Table of minimum direct gap, electron affinity and ionisation energy for films with (11-20) faces that contain selenium

Here we collect calculated minimum direct gap, electron affinity and ionisation energy for 18 films with (11-20) faces that contain selenium. The calculations used PBE and were run in GPAW. All structures used here were first relaxed with PBEsol.

| crystal | crystal structure | film | minimum direct gap (eV) | electron affinity (eV) | ionisation energy (eV) |
|---|---|---|---|---|---|
| Pb2SeS(11-20) | P3m1 | 7.6 Å | 1.786 | 2.82 | 4.4 |
| Hg3Te2Se(11-20) | P3m1 | 6.8 Å | 0.777 | 4.14 | 4.9 |
| BeCdSeS(11-20) | R3m | 3.9 Å | 2.823 | 3.43 | 6.3 |
| Mg4TeSeS2(11-20) | P3m1 | 6.3 Å | 2.613 | 3.20 | 5.8 |
| Cd2HgTe2Se(11-20) | P3m1 | 9.0 Å | 1.143 | 4.05 | 5.2 |
| CdHgTeSe(11-20) | P3m1 | 4.5 Å | 1.965 | 3.40 | 5.4 |
| Hg2TeSe(11-20) | R3m | 11.2 Å | 0.386 | 4.62 | 5.0 |
| SnPbSeS(11-20) | R3m | 8.4 Å | 1.043 | 3.52 | 4.4 |
| Hg2SeS(11-20) | P3m1 | 6.4 Å | 1.308 | 4.33 | 5.6 |
| Zn2SeS(11-20) | R3m | 5.8 Å | 2.304 | 3.59 | 5.8 |
| CdSe(11-20) | wurtzite | 8.6 Å | 1.603 | 4.20 | 5.8 |
| Ge3TeSeS(11-20) | P3m1 | 9.9 Å | 0.761 | 4.11 | 4.7 |
| ZnCdSe2(11-20) | R3m | 6.2 Å | 1.692 | 3.93 | 5.6 |
| ZnSe(11-20) | wurtzite | 7.9 Å | 2.215 | 3.62 | 5.8 |
| MgZnSe2(11-20) | P3m1 | 10.2 Å | 2.344 | 3.60 | 5.9 |
| Zn4HgTe2Se3(11-20) | R3m | 8.3 Å | 1.454 | 3.84 | 5.3 |
| ZnHgSe2(11-20) | P3m1 | 6.2 Å | 1.569 | 4.09 | 5.7 |
| ZnCdTeSe(11-20) | P3m1 | 8.6 Å | 1.798 | 3.75 | 5.5 |

The minimum direct gap ranges from 0.386 eV for Hg2TeSe(11-20) to 2.823 eV for BeCdSeS(11-20). Crystals with a larger minimum direct gap mostly have a higher ionisation energy as well, though this is a tendency and not a strict rule. Compare Pb2SeS(11-20) with Hg2SeS(11-20). Although Pb2SeS(11-20) has the larger minimum direct gap (1.786 eV versus 1.308 eV), its ionisation energy of 4.4 eV is lower than the 5.6 eV of Hg2SeS(11-20).